### Table of formation energy and transverse speed of sound: crystals that contain lead

I ran PET-OMat-S calculations in UPET for 13 crystals that contain lead and collected their formation energy and transverse speed of sound in the table below.

```
crystal,structure,formation energy (eV/atom),transverse speed of sound (km/s)
Si2PbC3,P6_3mc,0.5438,4.11
Ge3Pb,Cmcm,0.1535,1.98
Ge3Pb,P-6m2,0.1734,1.85
CdPb3Se4,Pm-3m,-0.5113,1.77
Pb8TeSe3S4,Pm,-0.5297,1.74
KPbP,Imma,-0.0157,1.60
ThNiPb,P-62m,-0.3691,1.58
CdSnPbCl6,P312,-1.2287,1.55
LiAgPbN2,P-4m2,0.5843,1.44
Si5Pb3,Pmm2,0.3421,1.37
Ge5Pb3,Pmm2,0.2220,1.32
Na9Pb4,Cmcm,-0.1566,1.26
LiInPtPb,F-43m,-0.3242,0.98
```

Of all entries, Si2PbC3 comes out with the highest transverse speed of sound (4.11 km/s). The lowest transverse speed of sound is that of LiInPtPb, at 0.98 km/s. The formation energy and the transverse speed of sound do not appear to be related in any clear way here.